# Computed values for crystals that contain selenium: elastic constant C13, shear modulus and elastic constant C12

For 9 crystals that contain selenium, the elastic constant C13, shear modulus and elastic constant C12 were calculated with SevenNet-l3i5 using SevenNet, and the results are collected in the following table.

| crystal | structure | C13 (GPa) | shear modulus (GPa) | C12 (GPa) |
|---|---|---|---|---|
| Nb5Se4 | I4/m | 70.73 | 30.2 | 93.59 |
| MgZn2Se3 | P3m1 | 32.86 | 17.6 | 40.64 |
| Li2TaNbSe6 | R3 | 30.89 | 11.3 | 22.86 |
| GaIn2Te2Se | P3m1 | 32.46 | 18.6 | 30.45 |
| Zr2HfGeSe8 | P-42m | 66.07 | 12.9 | 70.05 |
| YAgSe2 | P3m1 | 32.54 | 9.1 | 39.93 |
| V4SeS7 | R3m | 19.29 | 10.0 | 31.36 |
| Zn5Hg2SeS6 | R3m | 40.62 | 20.6 | 44.13 |
| Sn2SeS | P4/mmm | 21.94 | 22.1 | 58.17 |

The values of elastic constant C13 span the interval between V4SeS7, at 19.29 GPa, and Nb5Se4, at 70.73 GPa. The elastic constant C13 and the elastic constant C12 tend to rise together: most crystals with a higher elastic constant C13 also have a higher elastic constant C12. Not every pair follows this rule. With 32.54 GPa against 21.94 GPa, YAgSe2 has a higher elastic constant C13 than Sn2SeS, but its elastic constant C12 is lower: 39.93 GPa compared with 58.17 GPa.